### Computed values of distance to the site's neighbours and change in volume per atom for point defects in crystals that contain nitrogen

Listed here are the distance to the site's neighbours and change in volume per atom of 14 point defects in crystals that contain nitrogen, each value calculated with SevenNet-l3i5 in SevenNet 0.13.0.

| crystal | crystal structure | defect | mean distance to neighbours (Å) | change in volume (%) |
|---|---|---|---|---|
| TiSiN2O | Cc | Al-doped, cell of 30 atoms | 1.84 | 1.72 |
| Al5GaN6 | P31m | 16.7% O | 1.99 | 4.16 |
| TaNO | C2/m | Ge-doped, cell of 36 atoms | 1.99 | -1.25 |
| YScGa4N6 | Cm | 8.33% Zn | 2.04 | 0.72 |
| Ge2SiN4 | I-42d | Sb-doped, cell of 28 atoms | 2.07 | 3.26 |
| InN | wurtzite | C-doped, cell of 36 atoms | 2.16 | 0.33 |
| MgSiN2 | R-3m | Li-doped, cell of 28 atoms | 2.19 | -1.86 |
| NbMoN2 | Pmm2 | 12.5% C | 2.20 | 0.27 |
| ScTaN2 | P6_3/mmc | Y-doped, cell of 32 atoms | 2.29 | 1.33 |
| Zr2HfN3 | Immm | 6.67% O | 2.31 | -0.04 |
| ZrN | rock salt | O-doped, cell of 54 atoms | 2.34 | -0.06 |
| YScN2 | C2/m | 25% C | 2.42 | 1.70 |
| ZrTiCN | P4/mmm | Pb-doped, cell of 32 atoms | 2.48 | 3.10 |
| WMo7N8 | P-6m2 | 14.3% Bi | 2.81 | 8.65 |

There is no clear tendency linking the change in volume per atom with the distance to the site's neighbours among these crystals. Of the crystals listed, WMo7N8 with 14.3% Bi has the largest distance to the site's neighbours (2.81 Å) and Al-doped TiSiN2O the smallest distance to the site's neighbours (1.84 Å). The distance to the site's neighbours of Al-doped TiSiN2O is 1.84 Å and that of YScN2 with 25% C is 2.42 Å, although the change in volume per atom of the two hardly differs (1.72 % and 1.70 %).